### Calculated volume per atom, band gap, effective electron mass and formation energy for crystals that contain hafnium

The table below lists the volume per atom, band gap, effective electron mass and formation energy of 6 crystals that contain hafnium, all calculated with PBE in SIESTA 5.4.2.

| crystal | structure | volume per atom (Å³) | band gap (eV) | electron mass (mₑ) | formation energy (eV/atom) |
|---|---|---|---|---|---|
| ZrHfO4 | Pmmn | 11.489 | 4.120 | 1.0 | -3.470 |
| HfWH2O6 | R-3 | 9.252 | 2.045 | 0.6 | -1.977 |
| HfAl2PbO6 | P-3m1 | 12.659 | 1.201 | 1.1 | -2.610 |
| HfGe2N4 | Pm | 14.384 | 1.283 | 0.3 | -0.527 |
| Ba3Zr2HfO9 | P4/mmm | 15.120 | 3.103 | 0.5 | -3.415 |
| Sr2ZrHfO6 | P2_1/c | 14.099 | 3.733 | 0.7 | -3.451 |

The formation energy and the band gap tend to move in opposite directions here. Where the formation energy is higher, the band gap is usually smaller. A case that breaks the pattern is HfWH2O6. Its formation energy is higher than that of HfAl2PbO6 (-1.977 eV/atom vs. -2.610 eV/atom), and still its band gap is larger, 2.045 eV against 1.201 eV for HfAl2PbO6. ZrHfO4 has the largest band gap in the table (4.120 eV), and HfAl2PbO6 has the smallest band gap (1.201 eV). Taking the 3 crystals that contain zirconium as one group, their mean band gap is 3.652 eV, while the other crystals average 1.510 eV.